Below are 8 crystals that contain nitrogen with their density, mean nearest-neighbour distance and minimum optical phonon frequency, all computed with PET-MAD-S 1.6 using UPET 0.3.1.

| crystal | density (g/cm³) | mean nearest-neighbour distance (Å) | min. optical phonon at Γ (cm⁻¹) |
|---|---|---|---|
| AuCSN (P6_3mc) | 4.94 | 1.560 | -63.81 |
| AlAsPN (R3m) | 3.66 | 2.075 | -173.51 |
| TaNb2CN2 (Imm2) | 10.21 | 2.172 | 24.05 |
| Y2GaInN4 (I-4m2) | 6.67 | 2.183 | -208.55 |
| AlGa3As4N8 (P-4) | 5.42 | 1.903 | -240.75 |
| ScGa2In3N6 (C2) | 7.49 | 2.174 | -132.36 |
| Ti4NbN5 (R-3m) | 6.02 | 2.123 | 117.63 |
| B5Sb2AsN2 (C2) | 5.72 | 1.793 | 91.25 |

The table shows no clear relation between minimum optical phonon frequency and density.

The table lists imaginary phonon frequencies as negative numbers. Any such value means the structure is unstable in this form.